The following table summarises the elastic constant C33 and maximum zone-centre phonon frequency without LO shift obtained so far for 11 crystals that contain boron. Every value comes from a calculation with PET-OMAD-S, run in UPET.

```
crystal     structure  C33 (GPa)  max. phonon at Γ, no LO shift (cm⁻¹)
LaB2C2         P4/mbm     197.36                                1285.0
CaSiBN         P4/nmm     267.12                                1198.6
InBN2             R3m     529.84                                1147.7
B6Sb             R-3m     307.48                                 962.6
AlGaBP3          P3m1     224.55                                 702.4
In3BP4            R3m     166.83                                 697.4
Ta4B3             R3m     355.31                                 660.2
Al3Ga2BAs6       P3m1     160.98                                 597.1
GaCuBTe4          I-4      47.07                                 558.5
In4BSb4As         R3m      97.34                                 517.2
Al3Ga2BSb6       P3m1     121.15                                 517.1
```

There is a general tendency for the elastic constant C33 to be higher where the maximum zone-centre phonon frequency without LO shift is higher, even if not every crystal follows it. The comparison between LaB2C2 and Ta4B3 runs the other way. Although the maximum zone-centre phonon frequency without LO shift of LaB2C2 is higher, at 1285.0 cm⁻¹ against 660.2 cm⁻¹, its elastic constant C33 is lower, at 197.36 GPa against 355.31 GPa.